Calculated values: mean nearest-neighbour distance, electron affinity and band gap of films with (001) faces that contain oxygen

The following table gives calculated mean nearest-neighbour distance, electron affinity and band gap for 9 films with (001) faces that contain oxygen. The calculations used PBE as implemented in VASP.

| crystal | crystal structure | film | mean nearest-neighbour distance (Å) | electron affinity (eV) | band gap (eV) |
|---|---|---|---|---|---|
| ScNbO4(001) | I4_1/a | 10.6 Å | 1.92 | 4.3 | 3.28 |
| MgSiO3(001) | C2/c | 5.0 Å | 1.71 | 2.5 | 3.21 |
| TaAlO4(001) | P2/c | 9.9 Å | 1.88 | 3.8 | 2.97 |
| ZrTiO4(001) | P2_1 | 15.4 Å | 1.98 | 1.6 | 2.63 |
| NbInO4(001) | P2/c | 5.2 Å | 1.92 | 4.4 | 2.52 |
| GeO2(001) | rutile | 5.8 Å | 1.82 | 5.8 | 2.24 |
| AlGaO3(001) | C2/m | 11.2 Å | 1.84 | 5.6 | 1.34 |
| Ag2CO3(001) | P2_1/m | 10.0 Å | 1.58 | 5.0 | 1.10 |
| TiSi2O6(001) | C2/c | 5.0 Å | 1.66 | 6.7 | 0.55 |

Crystals with a larger band gap generally have a smaller electron affinity. Take ScNbO4(001) and ZrTiO4(001). The band gap of ScNbO4(001) is larger, 3.28 eV against 2.63 eV, but its electron affinity, 4.3 eV, is larger than that of ZrTiO4(001), 1.6 eV.

GeO2(001) is a further exception when compared with Ag2CO3(001). Its band gap is larger, 2.24 eV versus 1.10 eV, but its electron affinity is larger, 5.8 eV versus 5.0 eV. ScNbO4(001) shows the largest band gap in the table (3.28 eV), while TiSi2O6(001) shows the smallest band gap (0.55 eV).